The table below gives the density of states near the Fermi level, distance to the site's neighbours and change in volume per atom of 14 point defects in crystals that contain silicon, calculated with r2SCAN in VASP 6.6.1.

```
crystal      crystal structure                      defect  DOS within 0.4 eV of the Fermi level (states/eV per atom)  mean distance to neighbours (Å)  change in volume (%)
TiTa2Si2                P4/mbm  Sb-doped, cell of 30 atoms                                                       0.40                             2.72                 2.291
TaSiAs                  P4/nmm  Nb-doped, cell of 24 atoms                                                       0.23                             2.69                 0.057
TaWSi2C4                  P3m1   N-doped, cell of 32 atoms                                                       0.34                             1.99                -0.691
ZrTaSi2                   R-3m  Mo-doped, cell of 28 atoms                                                       0.42                             2.49                -2.204
Pt2SiGe                 Pmn2_1                    12.5% Ga                                                       0.24                             2.69                -0.284
TiVSi2                    Pmmm                       25% W                                                       0.59                             2.74                 1.684
Si5C3                       Pm  As-doped, cell of 32 atoms                                                       0.14                             1.95                 0.862
Ti3TaSi4                  Pmmm                    8.33% Zr                                                       0.54                             2.86                 1.323
Ta2Si                   I4/mcm  Au-doped, cell of 24 atoms                                                       0.55                             2.68                 1.772
TiSi                      Cmmm                      25% Nb                                                       0.55                             2.77                 2.329
TiTa2Si3Ge3                 C2                    16.7% Hf                                                       0.25                             2.77                 1.138
ThSi2                 I4_1/amd                      25% La                                                       0.59                             3.19                 1.235
NiSi                     P2_13                    6.25% Cu                                                       0.35                             2.45                 0.942
Si5Sn3                    P3m1                    16.7% Al                                                       0.16                             2.50                -2.600
```

On the whole, density of states near the Fermi level and change in volume per atom move in the same direction here. Crystals with a higher density of states near the Fermi level mostly show a larger change in volume per atom. A counterexample is Mo-doped ZrTaSi2, which has a higher density of states near the Fermi level than As-doped Si5C3 (0.42 states/eV per atom against 0.14 states/eV per atom) and still a change in volume per atom that is smaller (-2.204 % against 0.862 %).